## Surface energy, band gap and mean nearest-neighbour distance, films that contain lead

Surface energy, band gap and mean nearest-neighbour distance were calculated for 6 films that contain lead with PBE in SIESTA and are collected below.

| crystal | crystal structure | film | surface energy (J/m²) | band gap (eV) | mean nearest-neighbour distance (Å) |
|---|---|---|---|---|---|
| CdPbSeS(10-10) | P6_3mc | 3.6 Å | 0.26 | 1.36 | 2.6570 |
| NbCoPb(110) | half-Heusler | 8.5 Å | 1.77 | 0.00 | 2.4805 |
| Pb2SeS(100) | Pmmn | 6.5 Å | 0.58 | 0.00 | 2.9553 |
| PbSnS2(10-10) | R-3m | 6.0 Å | 0.40 | 0.45 | 2.6885 |
| PbF2(111) | fluorite | 10.4 Å | 0.28 | 4.20 | 2.5444 |
| LiCuPb(11-20) | P6_3/mmc | 9.3 Å | 0.72 | 0.00 | 2.7674 |

Crystals with a larger band gap mostly have a lower surface energy. Counterexample: band gap of PbF2(111) is larger than that of CdPbSeS(10-10) (4.20 eV, 1.36 eV), yet the surface energy of PbF2(111) is higher (0.28 J/m², 0.26 J/m²).